This page gives calculated band gaps for 6 crystals of space group Imma. The calculations were done in GPAW at the PBE level. The structures used here come from an earlier relaxation with r2SCAN. The mean atomic mass in the table comes straight from the formula, not from the calculations.

| crystal | band gap (eV) | mean atomic mass (u) |
|---|---|---|
| SrSnO3 | 1.9 | 50.9 |
| MgSnO2 | 1.7 | 43.8 |
| SnSeS | 0.5 | 76.6 |
| CsSnI2Br | 0.3 | 117.1 |
| TiNbC2 | 0.0 | 41.2 |
| LaIn2 | 0.0 | 122.8 |

There is no clear pattern linking the band gap to the mean atomic mass in this table.